This table gives 9 crystals that contain cobalt with their maximum atomic spin moment, Young's modulus and degree of spin polarisation near the Fermi level, calculated in the unnamed plane-wave code with LDA.

```
crystal    structure  max. spin moment of an atom (μB)  Young's modulus (GPa)  degree of spin polarisation (%)
Mn4FeCo3      P4/mmm                              2.55                    278                             71.8
Mn4Co3Ni      P4/mmm                              2.94                    271                             48.3
FeCo       CsCl type                              2.59                    269                             63.7
MnGaCo2      Heusler                              2.49                    261                             83.4
Mn2FeCo         Pmmm                              2.17                    258                             24.9
CoPt7          Fm-3m                              2.04                    257                             32.0
Mn4Co3Pt      P4/mmm                              3.10                    225                             41.0
MnCoRhGe       F-43m                              3.26                    213                             33.4
CaCoNiSn2      I-4m2                              0.47                     52                              7.5
```

Young's modulus spans from 52 GPa for CaCoNiSn2 to 278 GPa for Mn4FeCo3. Crystals with a higher degree of spin polarisation near the Fermi level mostly have a higher Young's modulus, with some exceptions. MnGaCo2 and Mn4Co3Ni go against this: MnGaCo2 has the higher degree of spin polarisation near the Fermi level (83.4 % against 48.3 %) but the lower Young's modulus (261 GPa against 271 GPa). The same holds for Mn4Co3Pt and Mn2FeCo, with 41.0 % and 24.9 % for degree of spin polarisation near the Fermi level, and 225 GPa and 258 GPa for Young's modulus. So Mn4Co3Pt combines the higher degree of spin polarisation near the Fermi level with the lower Young's modulus.